Calculated maximum shift of a host atom and defect formation energy of point defects in crystals that contain sulfur

The table below lists the maximum shift of a host atom and defect formation energy of 12 point defects in crystals that contain sulfur. All values were calculated with MACE-MPA-0 in MACE.

<table>
<tr><th>crystal</th><th>crystal structure</th><th>defect</th><th>max. shift of a host atom (Å)</th><th>defect formation energy (eV)</th></tr>
<tr><td>Zr2HfSnS8</td><td>C2/m</td><td>S interstitial, cell of 25 atoms</td><td>1.08</td><td>0.6</td></tr>
<tr><td>LiTi2SbS6</td><td>R3</td><td>S interstitial, cell of 31 atoms</td><td>0.96</td><td>0.7</td></tr>
<tr><td>RbLuS2</td><td>R-3m</td><td>Rb interstitial, cell of 29 atoms</td><td>0.68</td><td>2.5</td></tr>
<tr><td>LiCrSeS</td><td>R3m</td><td>Li interstitial, cell of 29 atoms</td><td>0.47</td><td>-0.6</td></tr>
<tr><td>Li2TaNbS6</td><td>R3</td><td>Nb-on-Li antisite (site 2 of 2), cell of 30 atoms</td><td>0.43</td><td>0.0</td></tr>
<tr><td>BaS</td><td>rock salt</td><td>Ba vacancy, cell of 31 atoms</td><td>0.14</td><td>0.7</td></tr>
<tr><td>Co2CuS4</td><td>spinel</td><td>Co-on-Cu antisite, cell of 28 atoms</td><td>0.10</td><td>-0.1</td></tr>
<tr><td>Cd6TeSe2S3</td><td>P3m1</td><td>Se-on-S antisite (site 2 of 3), cell of 36 atoms</td><td>0.10</td><td>-0.1</td></tr>
<tr><td>Co9S8</td><td>Fm-3m</td><td>Co-on-S antisite (4-fold site), cell of 34 atoms</td><td>0.10</td><td>4.5</td></tr>
<tr><td>HfTeS</td><td>–</td><td>S-on-Te antisite, sheet, cell of 36 atoms</td><td>0.08</td><td>-1.0</td></tr>
<tr><td>ZnS</td><td>zinc blende</td><td>Cu interstitial, cell of 33 atoms</td><td>0.08</td><td>1.4</td></tr>
<tr><td>Ga4TeSeS2</td><td>–</td><td>Te-on-Se antisite, sheet, cell of 32 atoms</td><td>0.07</td><td>0.6</td></tr>
</table>

If the defect formation energy and the maximum shift of a host atom of the crystals are compared, no clear pattern is found. The table can be split into the 3 crystals that contain tellurium and the rest. The mean maximum shift of a host atom is 0.08 Å for the first group and 0.45 Å for the second. The smallest maximum shift of a host atom in this set, 0.07 Å, belongs to the Te-on-Se antisite in Ga4TeSeS2, and the largest maximum shift of a host atom, 1.08 Å, belongs to the S interstitial in Zr2HfSnS8. The defects are neutral, and their energies are given for atoms exchanged with the pure elements.